Calculations with PBEsol in Quantum ESPRESSO gave the Young's modulus and effective hole mass of 10 crystals that contain aluminium, which are listed in the table.

<table>
<tr><th>crystal</th><th>structure</th><th>Young's modulus (GPa)</th><th>hole mass (mₑ)</th></tr>
<tr><td>Al2O3</td><td>C2/m</td><td>260</td><td>4.2</td></tr>
<tr><td>La2ScAlO6</td><td>Cm</td><td>131</td><td>2.3</td></tr>
<tr><td>LaAlInN3</td><td>P3m1</td><td>113</td><td>0.7</td></tr>
<tr><td>Sc2AlInN4</td><td>P3m1</td><td>134</td><td>0.6</td></tr>
<tr><td>Al4AsP3</td><td>P3m1</td><td>109</td><td>0.4</td></tr>
<tr><td>AlInAsP</td><td>Pmm2</td><td>90</td><td>0.2</td></tr>
<tr><td>AlGa2As2P</td><td>Imm2</td><td>111</td><td>0.2</td></tr>
<tr><td>Al2GaSb3</td><td>I-4m2</td><td>76</td><td>0.1</td></tr>
<tr><td>AlInAs2</td><td>Pmn2_1</td><td>84</td><td>0.1</td></tr>
<tr><td>Al2In2Sb3As</td><td>Pmm2</td><td>66</td><td>0.1</td></tr>
</table>

The 5 crystals that contain arsenic had a mean effective hole mass of 0.2 mₑ, the others one of 1.6 mₑ. Where the effective hole mass was larger, the Young's modulus was mostly higher too. An example that did not follow was La2ScAlO6 against Sc2AlInN4. The effective hole mass was 2.3 mₑ for La2ScAlO6 and 0.6 mₑ for Sc2AlInN4, yet the Young's modulus of La2ScAlO6 (131 GPa) was lower than that of Sc2AlInN4 (134 GPa).

Calculations of this kind do not show whether a crystal can be made, and some of the crystals here exist only on paper.